Computed densities across crystals of two elements

Here are 9 crystals of two elements, with their densities as calculated with PBE using the unnamed code. No calculation was needed for the mean atomic mass, which the formula determines.

```json
[
  {"crystal": "HfPb2", "structure": "cubic Laves", "mean atomic mass (u)": 197.63, "density (g/cm³)": 11.5},
  {"crystal": "Hf4H3", "structure": "P3m1", "mean atomic mass (u)": 102.43, "density (g/cm³)": 12.2},
  {"crystal": "Hf2O3", "structure": "Cm", "mean atomic mass (u)": 81.00, "density (g/cm³)": 10.1},
  {"crystal": "TaSi2", "structure": "R3m", "mean atomic mass (u)": 79.04, "density (g/cm³)": 6.7},
  {"crystal": "GaSe4", "structure": "Pm-3m", "mean atomic mass (u)": 77.12, "density (g/cm³)": 4.7},
  {"crystal": "ZrV", "structure": "R-3m", "mean atomic mass (u)": 71.08, "density (g/cm³)": 6.4},
  {"crystal": "Be2Pt", "structure": "I4_1/amd", "mean atomic mass (u)": 71.03, "density (g/cm³)": 10.6},
  {"crystal": "BiH4", "structure": "F-43m", "mean atomic mass (u)": 42.60, "density (g/cm³)": 7.9},
  {"crystal": "Si2C", "structure": "I4/mcm", "mean atomic mass (u)": 22.73, "density (g/cm³)": 3.3}
]
```

- Hf4H3 tops the list for density with 12.2 g/cm³, while Si2C comes last with 3.3 g/cm³.
- Where the mean atomic mass is higher, the density is mostly higher too.
- The tendency has exceptions, among them TaSi2 and Be2Pt. Although the mean atomic mass of TaSi2 is higher, at 79.04 u against 71.03 u, its density is lower: 6.7 g/cm³ against 10.6 g/cm³.
- The explanation is space. Each atom of TaSi2 occupies 19.53 Å³, compared with 11.15 Å³ in Be2Pt, and that more than offsets the greater mass of its atoms.